Table of band gaps: crystals of space group R-3m

For 15 crystals of space group R-3m, the band gaps were calculated with LDA, using FLEUR MaX-R8.1. The values are collected below. Before these calculations, the structures had been relaxed with HSE06+D3. The column for mean atomic mass is taken from the formula alone.

```
crystal,band gap (eV),mean atomic mass (u)
P,2.776,31
MgCl2,5.254,32
GaS,1.416,51
MgAl2Se4,1.003,56
P2Te2S,0.361,70
GaSe,0.646,74
PdPt3S8,0.464,79
P2Te2Se,0.203,79
As2Te2S,0.496,87
As2Te2Se,0.330,97
GaTe,0.147,99
Sb2TeSe2,0.423,106
La2Te2S,1.024,113
Bi2Te2S,0.232,141
Bi2Te3,0.316,160
```

No crystal here has a band gap above that of MgCl2, which is 5.254 eV, and none has one below that of GaTe, which is 0.147 eV. On the whole, the mean atomic mass falls as the band gap rises: where the band gap is larger, the mean atomic mass tends to be lower. Compare La2Te2S and P2Te2S: the band gap is 1.024 eV for La2Te2S and 0.361 eV for P2Te2S, while the mean atomic mass is 113 u and 70 u. So here the larger band gap goes with the higher mean atomic mass. LDA usually gives band gaps that are smaller than those measured.